Calculations with r2SCAN, performed in the unnamed plane-wave code, provide the elastic constant C33 and density of states near the Fermi level of the 6 crystals that contain niobium gathered in the following table.

| crystal | structure | C33 (GPa) | DOS within 0.2 eV of the Fermi level (states/eV per atom) |
|---|---|---|---|
| Zr2HfNbN4 | I-4m2 | 599.63 | 0.384 |
| Zr2TiNbN4 | P4/mmm | 564.02 | 0.412 |
| NbWSi3Ge | P4mm | 445.62 | 0.225 |
| Nb2RuMo | P4/mmm | 431.90 | 0.405 |
| NbIrRu2 | P4/mmm | 428.66 | 0.896 |
| Nb5Cr4W | P4/mmm | 369.95 | 0.901 |

Of all entries, Nb5Cr4W shows the highest density of states near the Fermi level and NbWSi3Ge the lowest. On the whole, the elastic constant C33 is lower where the density of states near the Fermi level is higher, although the trend is not strict. Among the departures from this tendency is Zr2HfNbN4. Its density of states near the Fermi level of 0.384 states/eV per atom exceeds the 0.225 states/eV per atom of NbWSi3Ge, whereas its elastic constant C33 (599.63 GPa) is higher than the 445.62 GPa found for NbWSi3Ge. Although the density of states near the Fermi level of Zr2TiNbN4 (0.412 states/eV per atom) is close to that of Nb2RuMo (0.405 states/eV per atom), the elastic constant C33 is quite different: 564.02 GPa for Zr2TiNbN4 against 431.90 GPa for Nb2RuMo.